Using VASP 6.6.1 with PBE, the density of states near the Fermi level, maximum shift of a host atom and outward shift of the neighbours were calculated for 10 point defects in crystals that contain tin. The table shows the results.

| crystal | crystal structure | defect | DOS within 0.4 eV of the Fermi level (states/eV per atom) | max. shift of a host atom (Å) | mean outward shift of neighbours (Å) |
|---|---|---|---|---|---|
| GeSn | P3m1 | Ge vacancy (next to 3 Ge and 1 Sn), cell of 31 atoms | 0.28 | 2.07 | −0.5 |
| Si2Ge2SnC | Imm2 | Si vacancy (next to 4 Ge), cell of 29 atoms | 0.20 | 0.65 | −0.5 |
| Si3Ge2Sn2C3 | P3m1 | C-on-Si antisite (site 3 of 3), cell of 30 atoms | 0.10 | 0.32 | −0.3 |
| Cu2MoSnS6 | R3 | Mo-on-Cu antisite (3-fold site), cell of 30 atoms | 0.45 | 1.25 | −0.2 |
| LuNi4Sn | F-43m | Lu vacancy, cell of 23 atoms | 0.91 | 0.51 | −0.1 |
| SiGeSn2 | P3m1 | Si-on-Ge antisite, cell of 36 atoms | 0.27 | 0.07 | −0.1 |
| CdPt2Sn | P-6m2 | Sn-on-Cd antisite, cell of 32 atoms | 0.36 | 0.07 | −0.1 |
| Mg14HfSn | Amm2 | Mg vacancy (site 7 of 7), cell of 31 atoms | 0.49 | 0.10 | 0.0 |
| Ag3Sn | Pmmn | Sn-on-Ag antisite (site 1 of 2), cell of 32 atoms | 0.31 | 0.10 | 0.1 |
| Ge7Sn | Amm2 | Sn-on-Ge antisite (site 5 of 5), cell of 32 atoms | 0.07 | 0.13 | 0.1 |

A larger maximum shift of a host atom mostly goes with a smaller outward shift of the neighbours in this table. Compare the Sn-on-Ge antisite in Ge7Sn with the Si-on-Ge antisite in SiGeSn2. The maximum shift of a host atom of the Sn-on-Ge antisite in Ge7Sn is larger (0.13 Å against 0.07 Å), while its outward shift of the neighbours is larger (0.1 Å against −0.1 Å).